Calculations with PET-OMat-S in UPET give the density, maximum zone-centre phonon frequency without LO shift and mean nearest-neighbour distance of the 9 crystals of four elements shown in the table.

```
crystal	structure	density (g/cm³)	max. phonon at Γ, no LO shift (cm⁻¹)	mean nearest-neighbour distance (Å)
Zn4CdFeAu2	R-3m	10.746	187.48	2.66
MnNiRhGe	F-43m	9.103	226.17	2.58
ScTaFe3Pt3	P-4m2	13.832	246.37	2.69
ScInSeS2	P2/m	4.241	325.88	2.59
Al5CoNi3Ru	Amm2	6.363	394.92	2.50
La4TiAs4C	P-6m2	4.694	415.65	2.51
K2NbBiO6	P4/mmm	5.471	653.57	2.22
BaHfFe2O6	R32	6.970	686.51	2.04
NbRuMo2O10	P4mm	4.634	834.89	1.81
```

In most cases the mean nearest-neighbour distance is smaller where the maximum zone-centre phonon frequency without LO shift is higher. Although the maximum zone-centre phonon frequency without LO shift of ScTaFe3Pt3 is higher than that of Zn4CdFeAu2 (246.37 cm⁻¹ against 187.48 cm⁻¹), its mean nearest-neighbour distance is larger (2.69 Å against 2.66 Å).